The table below lists the maximum shift of a host atom, gap between filled and empty levels, defect formation energy and outward shift of the neighbours of 8 point defects in crystals that contain tin, calculated with r2SCAN in VASP 6.6.1.

| crystal | crystal structure | defect | max. shift of a host atom (Å) | gap between filled and empty levels (eV) | defect formation energy (eV) | mean outward shift of neighbours (Å) |
|---|---|---|---|---|---|---|
| Cs2SnI5Br | I4mm | I-on-Sn antisite, cell of 36 atoms | 0.2 | 0.0 | 3.654 | 0.151 |
| ZrTiPt2Sn2 | R3m | Sn vacancy (4-fold site), cell of 23 atoms | 0.1 | 0.0 | 4.248 | 0.018 |
| Sn2SO3 | R-3m | S-on-Sn antisite (6-fold site), cell of 24 atoms | 0.5 | 2.2 | 4.321 | 0.004 |
| SiGe2SnO8 | Cmmm | O vacancy (next to 2 Ge and 1 Sn), cell of 23 atoms | 0.7 | 2.5 | 4.416 | -0.174 |
| Si3Ge2SnN8 | Pm | Ge vacancy (site 2 of 2), cell of 27 atoms | 0.4 | 0.1 | 8.869 | 0.204 |
| Mg4SiSnO8 | F-43m | Mg vacancy, cell of 27 atoms | 0.2 | 0.0 | 9.339 | 0.137 |
| SnSiO4 | Pc | Sn vacancy, cell of 23 atoms | 1.3 | 0.3 | 10.045 | 0.144 |
| GeSnO4 | Pnc2 | Ge vacancy, cell of 23 atoms | 0.3 | 0.7 | 11.758 | 0.088 |

A mean gap between filled and empty levels of 1.1 eV was found for the 5 crystals that contain oxygen, compared with 0.0 eV for the remainder. As a rule, where the gap between filled and empty levels was larger, the maximum shift of a host atom was larger too. The S-on-Sn antisite in Sn2SO3 and the Sn vacancy in SnSiO4 went against this trend. The S-on-Sn antisite in Sn2SO3 had the larger gap between filled and empty levels of the two (2.2 eV against 0.3 eV), yet its maximum shift of a host atom was smaller: 0.5 Å against 1.3 Å. Defect energies were computed for neutral defects, with atoms exchanged against the pure elements.